## Calculated band gap and effective hole mass of crystals of 5 elements

Calculations with PBEsol in SIESTA give the band gap and effective hole mass of the 12 crystals of 5 elements listed in the table below. All crystal structures were first relaxed with a different method, namely r2SCAN, and then used in these calculations. The mean atomic mass needs no calculation of this kind, since the formula determines it.

| crystal | band gap (eV) | mean atomic mass (u) | hole mass (mₑ) |
|---|---|---|---|
| Cd2Ag4GeSnS8 (Pm) | 0.5 | 69.0 | 0.326 |
| Cs2AgBiI5Br (I4mm) | 0.8 | 129.7 | 0.362 |
| Cs2AgBiI4Br2 (I4/mmm) | 0.9 | 125.0 | 0.356 |
| Cs2AgBiI2Br4 (I4/mmm) | 1.0 | 115.6 | 0.340 |
| ScAlGaIn3N6 (Cm) | 1.1 | 47.5 | 0.494 |
| Mg4Ga2Ag2Se7S (Pm) | 1.6 | 64.8 | 0.517 |
| Mg4Ga2Ag2Se3S5 (P1) | 1.9 | 53.1 | 1.211 |
| Mg2GaAgSe2S2 (Pmn2_1) | 1.9 | 56.0 | 0.919 |
| NbAlSiGeO8 (I-4m2) | 3.2 | 29.0 | 2.140 |
| NaLiHf4Bi2O12 (Pm) | 3.4 | 67.7 | 0.962 |
| YScTaNbO8 (P2) | 3.6 | 44.6 | 2.034 |
| ZrHfSiGeO8 (P2) | 4.0 | 41.5 | 1.488 |

On the whole, the effective hole mass is larger where the band gap is larger. This is a tendency, not a strict law. One departure from the rule is found in Cs2AgBiI2Br4, whose band gap of 1.0 eV is larger than the 0.8 eV of Cs2AgBiI5Br, while its effective hole mass of 0.340 mₑ is smaller than the 0.362 mₑ of Cs2AgBiI5Br. ZrHfSiGeO8 and NbAlSiGeO8 also do not follow the tendency. With 4.0 eV, the band gap of ZrHfSiGeO8 is larger than the 3.2 eV of NbAlSiGeO8, while the effective hole mass of ZrHfSiGeO8, 1.488 mₑ, is smaller than that of NbAlSiGeO8, 2.140 mₑ. The largest effective hole mass in the table belongs to NbAlSiGeO8 (2.140 mₑ), the smallest to Cd2Ag4GeSnS8 (0.326 mₑ).